This table gives calculated bulk modulus, density, Poisson's ratio and volume per atom of 13 crystals of space group P3m1 that contain phosphorus. The calculations were done with GFN1-xTB in tblite 0.8.0. The calculations say nothing about whether all of these crystals can be prepared. A number of them are purely hypothetical so far.

| crystal | bulk modulus (GPa) | density (g/cm³) | Poisson's ratio | volume per atom (Å³) |
|---|---|---|---|---|
| GaIn5P6 | 69 | 4.451 | 0.326 | 25.792 |
| In2AsP | 61 | 5.113 | 0.354 | 27.244 |
| AlGa3SbP3 | 68 | 4.006 | 0.324 | 23.358 |
| AlGa2P3 | 69 | 3.246 | 0.270 | 22.113 |
| In4As3P | 56 | 5.365 | 0.374 | 27.661 |
| AlGaIn2P4 | 70 | 3.892 | 0.313 | 24.009 |
| Al2AsP | 68 | 3.094 | 0.292 | 21.448 |
| Al8As7P | 67 | 3.706 | 0.312 | 21.599 |
| Al3AsP2 | 69 | 2.810 | 0.286 | 21.453 |
| AlGa3In2P6 | 71 | 3.880 | 0.295 | 23.243 |
| Al4Ga2As5P | 64 | 4.056 | 0.295 | 22.276 |
| Ga3AsP2 | 65 | 4.170 | 0.267 | 22.964 |
| In3AsP2 | 62 | 4.928 | 0.349 | 27.030 |

- Crystals with larger volumes per atom mostly have higher Poisson's ratios as well.
- Compare Ga3AsP2 and Al2AsP. With 22.964 Å³, the volume per atom of Ga3AsP2 is larger than the 21.448 Å³ of Al2AsP, yet its Poisson's ratio, 0.267, is lower than 0.292.
- Crystals that contain indium, 6 in number, average 0.335 in Poisson's ratio, compared with 0.292 for the rest.